# Point defects in crystals that contain silicon, calculated maximum shift of a host atom and defect formation energy

For 16 point defects in crystals that contain silicon we have calculated the maximum shift of a host atom and defect formation energy with PBE, and the runs were done in VASP. The results are tabulated below.

```
crystal   crystal structure                                                                 defect  max. shift of a host atom (Å)  defect formation energy (eV)
CoNiSi4            I4_1/amd                                           Co vacancy, cell of 23 atoms                            0.1                          2.96
SiGeSnN4                 Cm                                    Ge-on-Sn antisite, cell of 28 atoms                            0.1                         -0.90
NiIrSi2              Pmn2_1                             Si vacancy (site 2 of 2), cell of 31 atoms                            0.1                          2.90
Co4Si3Ge                 R3             Co vacancy (next to 6 Co, 1 Ge and 6 Si), cell of 31 atoms                            0.1                          1.38
Hf4SiCN2               C2/m                                     Si-on-N antisite, cell of 24 atoms                            0.1                          3.39
Ni3RuSi8               Cmmm                                      Ni interstitial, cell of 25 atoms                            0.1                          0.09
CaNi2Si2             I4/mmm                                           Ni vacancy, cell of 24 atoms                            0.1                          1.70
CoSi2              fluorite                                       H interstitial, cell of 25 atoms                            0.1                          0.87
HfTiSi4                Amm2  Ti vacancy, −2.4% biaxial strain in the (010) plane, cell of 29 atoms                            0.2                          2.48
PdRuSi4                R-3m                            Si vacancy (10-fold site), cell of 23 atoms                            0.2                          1.28
Si5PbC6                P3m1                              C vacancy (site 4 of 6), cell of 35 atoms                            0.2                          3.82
MoSi4C5                P3m1                       C-on-Si antisite (site 2 of 4), cell of 40 atoms                            0.2                          3.90
HfPtSi                 Pnma                                    Si-on-Pt antisite, cell of 24 atoms                            0.2                          2.35
Si2GeC                 Pmm2                                           Ge vacancy, cell of 31 atoms                            0.5                          0.25
Pt4Si3Ge             Pmc2_1                                      Pt interstitial, cell of 33 atoms                            0.5                          1.51
Si5GeC6                P3m1                                       H interstitial, cell of 49 atoms                            0.6                          2.61
```

No obvious pattern links the defect formation energy of these crystals to their maximum shift of a host atom. The highest defect formation energy in the table belongs to the C-on-Si antisite in MoSi4C5 (3.90 eV), and the lowest to the Ge-on-Sn antisite in SiGeSnN4 (-0.90 eV).